The volume per atom, elastic constant C13 and formation energy in this table come from SevenNet-0 calculations in SevenNet 0.13.0 and cover 10 crystals of space group P4/nmm. The mean atomic mass is not a calculated result. It follows from the formula.

| crystal | volume per atom (Å³) | C13 (GPa) | mean atomic mass (u) | formation energy (eV/atom) |
|---|---|---|---|---|
| InAuBi | 27.5 | 41 | 173.59 | -0.14 |
| NiPdPb | 17.6 | 105 | 124.10 | -0.04 |
| PdIrGe | 15.7 | 144 | 123.76 | -0.37 |
| Hf2Cu3 | 16.0 | 128 | 109.52 | -0.14 |
| TaNbN | 13.4 | 160 | 95.95 | -0.74 |
| InNiPd | 16.2 | 116 | 93.31 | -0.20 |
| LaMnAs | 20.9 | 38 | 89.59 | -0.73 |
| NiPd2RuGe2 | 14.6 | 141 | 86.31 | -0.40 |
| La2PN | 23.8 | 50 | 80.70 | -1.39 |
| YScN2 | 13.3 | 109 | 40.47 | -1.80 |

The highest elastic constant C13 in the table belongs to TaNbN (160 GPa), the lowest to LaMnAs (38 GPa). Sorting by volume per atom puts the crystals roughly, but not exactly, in order of falling elastic constant C13. One case against the trend: for PdIrGe the volume per atom is 15.7 Å³ and the elastic constant C13 is 144 GPa, for YScN2 the volume per atom is 13.3 Å³ and the elastic constant C13 is 109 GPa. The larger volume per atom here comes with the higher elastic constant C13. The 4 crystals that contain palladium have a mean elastic constant C13 of 126 GPa. The others average 88 GPa. For TaNbN the volume per atom is 13.4 Å³ and for YScN2 it is 13.3 Å³, nearly the same, while the elastic constant C13 is 160 GPa for TaNbN and 109 GPa for YScN2.